Calculations with PBEsol in the unnamed plane-wave code gave the band gap, ionisation energy, mean nearest-neighbour distance and surface energy of 15 films with (100) faces, which are collected in the table.

| crystal | crystal structure | film | band gap (eV) | ionisation energy (eV) | mean nearest-neighbour distance (Å) | surface energy (J/m²) |
|---|---|---|---|---|---|---|
| Ca4As2O(100) | I4/mmm | 9.0 Å | 0.8 | 3.047 | 2.5485 | 0.9 |
| Ca2PtO4(100) | Pbam | 14.3 Å | 0.5 | 4.162 | 2.0926 | 1.9 |
| SiC(100) | C2/m | 10.0 Å | 0.6 | 4.182 | 1.7149 | 1.4 |
| ThSeO(100) | P4/nmm | 10.0 Å | 1.3 | 4.244 | 2.5428 | 1.2 |
| SnPb2Se3(100) | Immm | 8.5 Å | 0.8 | 4.530 | 2.7912 | 0.3 |
| AlIn2SbP2(100) | Imm2 | 4.2 Å | 1.4 | 5.139 | 2.4504 | 0.5 |
| Ag2HgSiTe4(100) | I-42m | 9.4 Å | 0.4 | 5.178 | 2.5945 | 0.4 |
| ZnCd2Te3(100) | Imm2 | 4.5 Å | 2.1 | 5.364 | 2.6267 | 0.2 |
| Zn4CdTeSe4(100) | Imm2 | 8.2 Å | 1.5 | 5.419 | 2.4385 | 0.3 |
| AlIn2Cu3O6(100) | C2/m | 5.1 Å | 1.1 | 5.519 | 1.8927 | 1.3 |
| Ag3AsS4(100) | Pmn2_1 | 11.6 Å | 0.9 | 5.625 | 2.2919 | 0.3 |
| MgZn4S5(100) | Imm2 | 7.6 Å | 2.6 | 6.143 | 2.2801 | 0.5 |
| Sc2O3(100) | C2/m | 22.5 Å | 3.8 | 6.541 | 2.0289 | 1.1 |
| SiGeO4(100) | Pmn2_1 | 7.0 Å | 1.1 | 6.942 | 1.7619 | 2.5 |
| TaBO4(100) | I4_1/amd | 9.3 Å | 3.0 | 7.290 | 1.5587 | 1.3 |

As a tendency, the crystals whose band gap is larger also show a higher ionisation energy. One departure from this concerns ZnCd2Te3(100) and SiGeO4(100). Although the band gap of ZnCd2Te3(100) is larger, at 2.1 eV against 1.1 eV, its ionisation energy is lower, at 5.364 eV against 6.942 eV. A mean band gap of 0.7 eV is found for the 3 crystals that contain silicon, and one of 1.6 eV for the others. The band gap ranges from 0.4 eV for Ag2HgSiTe4(100) to 3.8 eV for Sc2O3(100).